### The density and volume per atom of crystals of space group Pm-3m, as calculated

Here are 7 crystals of space group Pm-3m with their density and volume per atom, calculated with WC using SIESTA. As for the mean atomic mass, that is taken from the formula rather than calculated.

| crystal | mean atomic mass (u) | density (g/cm³) | volume per atom (Å³) |
|---|---|---|---|
| Pb4Se3S | 137 | 8.0 | 28.37 |
| KNa3Cl4 | 31 | 2.1 | 24.92 |
| Sr3BiN | 97 | 5.8 | 27.78 |
| MgSn3Se4 | 87 | 5.6 | 25.80 |
| Sr3AsN | 70 | 4.5 | 25.80 |
| Sr3SbN | 80 | 4.9 | 27.18 |
| YTi3N4 | 36 | 5.6 | 10.67 |

Where the volume per atom is larger, the mean atomic mass tends to be higher too. Against this, KNa3Cl4 has a larger volume per atom than YTi3N4 (24.92 Å³ against 10.67 Å³), while its mean atomic mass is lower: 31 u against 36 u. Down the group, the volume per atom increases step by step: Sr3AsN 25.80 Å³, Sr3SbN 27.18 Å³, Sr3BiN 27.78 Å³.